The isotopically pure lattice thermal conductivity at 300 K and basal-plane thermal expansion coefficient at 300 K of crystals that contain arsenic

For each of 14 crystals that contain arsenic, the table gives the isotopically pure lattice thermal conductivity at 300 K and basal-plane thermal expansion coefficient at 300 K as calculated with PBEsol in VASP.

| crystal | lattice thermal conductivity at 300 K, single isotopes (W/(m K)) | basal-plane thermal expansion coefficient at 300 K (×10⁻⁶/K) |
|---|---|---|
| K4ZnAs2 (R-3m) | 1.1 | 34.2 |
| NaZnAs (P4/nmm) | 2.6 | 20.9 |
| Ca2AsI (R-3m) | 1.9 | 17.0 |
| BaLiAs (P-6m2) | 3.3 | 16.8 |
| SrCd2As2 (P-3m1) | 2.8 | 12.2 |
| KSnAs (P6_3mc) | 2.7 | 10.6 |
| CaBe2As2 (P-3m1) | 28.7 | 10.0 |
| Ga3AsP2 (P3m1) | 39.6 | 5.1 |
| GaAlAs2 (P3m1) | 32.8 | 4.7 |
| Al2GaAs2P (P3m1) | 31.2 | 3.9 |
| BAs (wurtzite) | 1028.0 | 3.8 |
| AlAs (wurtzite) | 58.0 | 3.6 |
| Al3As2P (P3m1) | 47.8 | 3.3 |
| Al4AsP3 (P3m1) | 41.8 | 2.9 |

The values of basal-plane thermal expansion coefficient at 300 K span the interval between Al4AsP3, with 2.9 ×10⁻⁶/K, and K4ZnAs2, with 34.2 ×10⁻⁶/K. Crystals with a higher isotopically pure lattice thermal conductivity at 300 K tend to have a smaller basal-plane thermal expansion coefficient at 300 K.

BAs is an exception: its isotopically pure lattice thermal conductivity at 300 K is higher than that of Al4AsP3 (1028.0 W/(m K) against 41.8 W/(m K)), yet its basal-plane thermal expansion coefficient at 300 K is larger (3.8 ×10⁻⁶/K against 2.9 ×10⁻⁶/K). Averaged over the 5 crystals that contain aluminium, the basal-plane thermal expansion coefficient at 300 K is 3.7 ×10⁻⁶/K. For the others the mean is 14.5 ×10⁻⁶/K.